In this example, CP2K and optB88-vdW were used to calculate the density and mean nearest-neighbour distance for 8 crystals of space group P-3m1, and the results are collected in the table below. The mean atomic mass in the table is not a calculated result. It follows directly from the chemical formula.

| crystal | density (g/cm³) | mean nearest-neighbour distance (Å) | mean atomic mass (u) |
|---|---|---|---|
| Pb2Bi2Te5 | 7.233 | 3.1303 | 163 |
| ZrHf2TiSe8 | 6.220 | 2.6693 | 94 |
| Ca3Tl2Cd | 6.142 | 3.3317 | 107 |
| TaNbS4 | 5.645 | 2.4841 | 67 |
| Y2GaInSe6 | 4.651 | 2.7897 | 84 |
| Zr3Se2S4 | 4.331 | 2.6248 | 62 |
| BaMg2As2 | 4.013 | 2.8658 | 67 |
| TiSn2S6 | 3.955 | 2.5641 | 53 |

The largest mean nearest-neighbour distance belongs to Ca3Tl2Cd, at 3.3317 Å. At the other end sits TaNbS4, whose mean nearest-neighbour distance of 2.4841 Å is the smallest in the table. As a general pattern, the mean nearest-neighbour distance tends to be larger where the mean atomic mass is higher. Some crystals may not follow it. Not every pair follows it. Compare ZrHf2TiSe8 and BaMg2As2: the mean atomic mass of ZrHf2TiSe8 is 94 u, that of BaMg2As2 is 67 u, but for the mean nearest-neighbour distance we find 2.6693 Å for ZrHf2TiSe8 and 2.8658 Å for BaMg2As2, so the mean nearest-neighbour distance of ZrHf2TiSe8 is smaller.